The following table gives band gap, surface energy and mean nearest-neighbour distance for 9 films that contain phosphorus. The values were obtained with LDA, as implemented in SIESTA.

```
crystal,crystal structure,film,band gap (eV),surface energy (J/m²),mean nearest-neighbour distance (Å)
InP(10-10),wurtzite,3.6 Å,1.9,0.6,2.49
Ba2PCl(11-20),R-3m,4.6 Å,1.9,0.7,2.94
BaNiAgP2(100),I-4m2,8.2 Å,0.0,0.9,2.45
Ca4SbPO(100),I4mm,9.1 Å,0.6,1.0,2.49
Ga3AsP2(010),Imm2,17.5 Å,0.8,1.0,2.36
AlP(11-20),NiAs type,8.9 Å,0.0,1.3,2.42
Al4PN3(11-20),P3m1,6.5 Å,1.5,1.3,1.88
VP(11-20),NiAs type,11.0 Å,0.0,2.5,2.31
WP(100),Pnma,14.2 Å,0.0,2.8,2.44
```

The highest surface energy belongs to WP(100) (2.8 J/m²). The lowest belongs to InP(10-10) (0.6 J/m²). In general, the mean nearest-neighbour distance is smaller where the surface energy is higher. WP(100) and Al4PN3(11-20) run against this tendency. The surface energy is 2.8 J/m² for WP(100) and 1.3 J/m² for Al4PN3(11-20), but the mean nearest-neighbour distance of WP(100), 2.44 Å, is larger than that of Al4PN3(11-20), 1.88 Å.